### Comparing films that contain oxygen by ionisation energy and minimum direct gap

The table brings together 10 films that contain oxygen and their ionisation energy and minimum direct gap, every figure the result of a calculation with HSE06, run in the unnamed code. Each structure had first been relaxed with PBE, a separate method from that used for the calculations themselves.

```
crystal	crystal structure	film	ionisation energy (eV)	minimum direct gap (eV)
CO2(001)	P4_12_12	7.1 Å	10.6	7.7
SiO2(110)	C222_1	4.4 Å	9.6	7.2
KBrO3(11-20)	R3m	9.1 Å	7.5	5.9
Al2O3(100)	Pbcn	10.6 Å	7.2	5.6
Zr3HfO8(001)	Immm	10.4 Å	8.0	4.3
Sr2HfSnO6(100)	I4/m	8.7 Å	7.0	4.0
MgO(110)	rock salt	6.0 Å	5.6	3.4
PbSbClO2(100)	Cmcm	11.4 Å	6.8	2.7
In2WO6(001)	P4_2/mnm	14.5 Å	5.6	2.7
SnO2(100)	P4_2/nmc	10.8 Å	7.7	1.8
```

As a loose trend, the ionisation energy is higher in those crystals whose minimum direct gap is larger. The comparison of Sr2HfSnO6(100) with SnO2(100) goes against the trend. With 4.0 eV to 1.8 eV, Sr2HfSnO6(100) has the larger minimum direct gap, but with 7.0 eV to 7.7 eV, its ionisation energy is the lower of the two. Another pair that goes against the trend is KBrO3(11-20) and Zr3HfO8(001). Although KBrO3(11-20) has a larger minimum direct gap (5.9 eV, against 4.3 eV for Zr3HfO8(001)), its ionisation energy is lower: 7.5 eV as opposed to 8.0 eV.